The volume per atom and Fermi velocity of crystals of space group P3m1

The table below lists the volume per atom and Fermi velocity of 6 crystals of space group P3m1. All values were calculated with r2SCAN+rVV10 in VASP.

```
crystal  volume per atom (Å³)  mean Fermi velocity (×10⁵ m/s)
SnSbBr                   32.3                           3.122
TiTeSe                   24.9                           3.267
Ge3C                     17.1                           4.452
TaNbMo                   17.1                           5.134
IrTeO                    16.9                           2.508
TaVMo                    15.6                           4.071
```

Of all the crystals in the table, SnSbBr has the largest volume per atom, 32.3 Å³, and TaVMo has the smallest, 15.6 Å³. In this table, the volume per atom and the Fermi velocity are not related in any clear way. A similar volume per atom does not mean a similar Fermi velocity: Ge3C and IrTeO have 17.1 Å³ and 16.9 Å³, but 4.452 ×10⁵ m/s and 2.508 ×10⁵ m/s.